Maximum atomic spin moment and gap between filled and empty levels of palladium-doped crystals that contain oxygen

Each of the 8 palladium-doped crystals that contain oxygen in this table has its maximum atomic spin moment and gap between filled and empty levels from an HSE06 calculation run in VASP. The atomic positions and cell shapes were taken from r2SCAN relaxations done beforehand.

```
crystal    crystal structure                      defect  max. spin moment of an atom (μB)  gap between filled and empty levels (eV)
In2O3                   R-3c  Pd-doped, cell of 30 atoms                               0.7                                      0.00
BiFeO3                   R3c  Pd-doped, cell of 30 atoms                               4.1                                      0.00
LiNbO3                   R3c  Pd-doped, cell of 40 atoms                               0.2                                      0.54
ZnO                 wurtzite  Pd-doped, cell of 36 atoms                               1.3                                      1.02
SrNi4O8                 R-3m  Pd-doped, cell of 26 atoms                               0.9                                      1.62
LaAlO3                  R-3c  Pd-doped, cell of 40 atoms                               0.6                                      1.64
GeNi2O4               spinel  Pd-doped, cell of 28 atoms                               1.7                                      2.39
Ba6Ni5O15                R32  Pd-doped, cell of 26 atoms                               1.7                                      2.44
```

A mean gap between filled and empty levels of 2.15 eV for the 3 crystals that contain nickel stands against 0.64 eV for all the others. There is no obvious trend linking gap between filled and empty levels to maximum atomic spin moment among these crystals.